**Crystals of space group C2/m: calculated density, formation energy and volume per atom**

The density, formation energy and volume per atom in this table belong to 8 crystals of space group C2/m and result from calculations with r2SCAN+D3(BJ) in VASP.

```
crystal      density (g/cm³)  formation energy (eV/atom)  volume per atom (Å³)
Sb4Te5Se                6.28                       −0.16                 31.83
Sb2Te2Se                6.19                       −0.16                 30.98
Sb4Te3Se3               6.14                       −0.20                 29.92
Sb2AsSe2                5.99                       −0.20                 26.42
Sb2AsS2                 5.22                       −0.26                 24.36
Sb2AsO2                 5.82                       −0.83                 20.00
ZrSnSe4                 5.58                       −0.95                 26.10
ZrHf2Te2Se4             6.86                       −1.37                 27.43
```

You can see a tendency for the formation energy to be higher where the volume per atom is larger. ZrHf2Te2Se4 does not fit this tendency: its volume per atom is larger than that of Sb2AsS2 (27.43 Å³ against 24.36 Å³), yet its formation energy is lower, −1.37 eV/atom against −0.26 eV/atom. Only one element changes in Sb2AsO2 −0.83 eV/atom, Sb2AsS2 −0.26 eV/atom, Sb2AsSe2 −0.20 eV/atom, moving down its group, and each step raises the formation energy.